# Crystals of space group P4_2/nmc, volume per atom, maximum zone-centre phonon frequency without LO shift and minimum direct gap

For 6 crystals of space group P4_2/nmc I computed the volume per atom, maximum zone-centre phonon frequency without LO shift and minimum direct gap using r2SCAN as implemented in the unnamed code. The values are collected below.

\begin{tabular}{lrrr}
\hline
crystal & volume per atom (Å³) & max. phonon at Γ, no LO shift (cm⁻¹) & minimum direct gap (eV) \\
\hline
TiO2 & 9.838 & 671 & 3.0 \\
HfO2 & 11.094 & 676 & 5.3 \\
ZrO2 & 11.302 & 647 & 4.7 \\
SnO2 & 11.399 & 736 & 1.8 \\
ZrS2 & 20.807 & 379 & 1.2 \\
ZrSe2 & 24.138 & 237 & 0.8 \\
\hline
\end{tabular}

On the whole, the volume per atom is smaller where the minimum direct gap is larger. Compare HfO2 with TiO2: the first has the larger minimum direct gap (5.3 eV against 3.0 eV) and still the larger volume per atom (11.094 Å³ against 9.838 Å³). The largest volume per atom here belongs to ZrSe2, at 24.138 Å³. At the other end is TiO2, with 9.838 Å³.